We take 9 films that contain beryllium and compare their band gap, density of states near the Fermi level and surface energy, calculated with PBEsol using VASP 6.6.1.

```
crystal         crystal structure    film  band gap (eV)  DOS within 0.2 eV of the Fermi level (states/eV per atom)  surface energy (J/m²)
Be2Fe(10-10)             P6_3/mmc   7.2 Å            0.0                                                      0.478                   3.22
BeCo(110)               CsCl type   3.6 Å            0.0                                                      1.262                   3.00
BeOs2Si(110)              Heusler   4.1 Å            0.0                                                      1.161                   2.91
MnBe2Co(110)              Heusler   7.4 Å            0.0                                                      0.624                   2.88
HfBe2(11-20)               P6/mmm  11.3 Å            0.0                                                      0.893                   2.77
Be3Ni(100)                 I4/mmm   7.8 Å            0.0                                                      0.308                   2.55
Be2B(111)            antifluorite  10.6 Å            0.0                                                      0.306                   2.03
BeAu(001)                   P2_13   4.7 Å            0.0                                                      0.379                   1.25
BeGeAs2(11-20)                R3m   5.7 Å            0.0                                                      0.278                   0.85
```

On the whole, the crystals with a higher surface energy are also the ones with a higher density of states near the Fermi level. The trend fails for Be2Fe(10-10) and BeOs2Si(110). Be2Fe(10-10) leads in surface energy, 3.22 J/m² to 2.91 J/m², and yet its density of states near the Fermi level of 0.478 states/eV per atom is lower than the 1.161 states/eV per atom of BeOs2Si(110). Same surface energy roughly, 2.91 J/m² for BeOs2Si(110) and 2.88 J/m² for MnBe2Co(110), but a clear gap in density of states near the Fermi level, 1.161 states/eV per atom against 0.624 states/eV per atom. The surface energy spans from BeGeAs2(11-20), at 0.85 J/m², to Be2Fe(10-10), at 3.22 J/m².